**Calculated volume per atom, density and band gap for crystals of space group P3m1 that contain sulfur**

The following 15 crystals of space group P3m1 that contain sulfur were calculated with r2SCAN in GPAW 26.7.0. The table gives their volume per atom, density and band gap.

```
crystal,volume per atom (Å³),density (g/cm³),band gap (eV)
Zn4Se3S,21.81,5.05,1.997
LiAlS2,19.82,2.05,2.096
Cd4Se3S,27.87,5.35,1.120
BePb2SeS2,27.16,5.77,0.882
ZnHg2S3,23.84,6.53,0.440
Mg3ZnSe2S2,23.58,3.17,2.658
BePbS2,22.87,5.09,1.036
BaTiS3,23.87,3.92,0.879
Zn3CdTe2S2,25.21,5.17,0.154
Zn3HgTe2S2,25.36,5.86,0.000
ZnHg3Se2S2,26.14,7.05,0.000
Mg2SeS,24.45,2.71,3.537
HgPbS2,30.56,6.41,1.013
BeCd2SeS2,22.58,4.62,1.417
Hg4Se3S,28.90,7.68,0.000
```

The band gap mostly decreases as the density increases, with some exceptions. The tendency does not hold for Cd4Se3S and BaTiS3. Although Cd4Se3S has a higher density (5.35 g/cm³ against 3.92 g/cm³), its band gap is larger (1.120 eV against 0.879 eV).

HgPbS2 and Zn3CdTe2S2 also run against the tendency. The density of HgPbS2 is higher, at 6.41 g/cm³ compared with 5.17 g/cm³, but its band gap, 1.013 eV, is larger than that of Zn3CdTe2S2 (0.154 eV). For Zn4Se3S 5.05 g/cm³, Cd4Se3S 5.35 g/cm³, Hg4Se3S 7.68 g/cm³, where only one element changes down a group, each step gives a larger value of density. Across the table, Hg4Se3S is at the top end of the density range with 7.68 g/cm³, and LiAlS2 is at the bottom end with 2.05 g/cm³. Averaged over the 5 crystals that contain mercury, the density is 6.71 g/cm³. For the rest of the table the mean is 4.29 g/cm³.